# Crystals that contain caesium: effective electron mass, density and band gap

Each row of the table belongs to one of 15 crystals that contain caesium and shows its effective electron mass, density and band gap, as SIESTA calculates them with PW91. Compared with measurements, band gaps from PW91 usually come out smaller. These calculations leave open whether every crystal here can be made. Some of them exist only on paper.

```
crystal	structure	electron mass (mₑ)	density (g/cm³)	band gap (eV)
Cs2HgPdI6	I4/mmm	0.3	5.081	0.6
Cs2HgPdI5Cl	Fmm2	0.4	4.951	0.7
Cs2Sn2Br3Cl3	Amm2	0.2	3.882	0.9
Cs2Rb2Se3S3	Cm	0.6	3.586	0.9
Cs2HgPdI3Cl3	Fmm2	1.0	4.625	0.9
Cs2HgPdICl5	I4mm	0.7	4.341	1.0
Cs2S3	Cmc2_1	0.7	3.351	1.3
Cs2SnPbBr3Cl3	Pm	0.2	4.218	1.3
Cs2Pb2Br3Cl3	Amm2	0.2	4.544	2.0
CsAgCl2	P-3m1	0.4	4.256	2.7
CsRbCd2F6	Fm-3m	0.4	5.008	3.3
Cs3Cd2PbF9	P-3m1	0.5	5.499	3.3
Cs2CaHgF6	Fm-3m	0.7	5.293	3.7
Cs5RbBr6	P2/m	0.3	4.223	4.4
CsSbF6	R-3	1.0	4.000	4.4
```

The 4 crystals that contain fluorine have a mean band gap of 3.7 eV, the others a mean of 1.5 eV. Knowing the band gap of a crystal in this table tells us little about its effective electron mass.